# On the lattice parameter c and minimum direct gap of crystals of space group I-4 that contain nitrogen

For 6 crystals of space group I-4 that contain nitrogen, the lattice parameter c and minimum direct gap were calculated with r2SCAN+D3(BJ) using the unnamed code, and the results are gathered in the following table.

| crystal | c (Å) | minimum direct gap (eV) |
|---|---|---|
| Ca2SiGeN4 | 6.99 | 4.39 |
| Sr2SiGeN4 | 7.09 | 4.19 |
| Ba2SiGeN4 | 7.44 | 3.02 |
| Mg2SiGeN4 | 8.23 | 4.20 |
| Cd2SiGeN4 | 8.35 | 2.10 |
| Al2GaInN4 | 9.01 | 2.61 |

Within this set, Al2GaInN4 has the largest lattice parameter c, at 9.01 Å, whereas Ca2SiGeN4 has the smallest lattice parameter c, at 6.99 Å. The minimum direct gap and the lattice parameter c tend to run in opposite directions here: a larger minimum direct gap usually goes together with a smaller lattice parameter c. Mg2SiGeN4 runs against this tendency: its minimum direct gap of 4.20 eV is larger than that of Sr2SiGeN4 (4.19 eV), yet its lattice parameter c, 8.23 Å, is larger than the 7.09 Å found for Sr2SiGeN4. The series Mg2SiGeN4 8.23 Å, Ca2SiGeN4 6.99 Å, Sr2SiGeN4 7.09 Å, Ba2SiGeN4 7.44 Å replaces one element by its heavier counterparts in the same group, but the lattice parameter c does not change monotonically along it.

Calculations of this kind cannot show whether all of these crystals can actually be made, and some of them exist only on paper.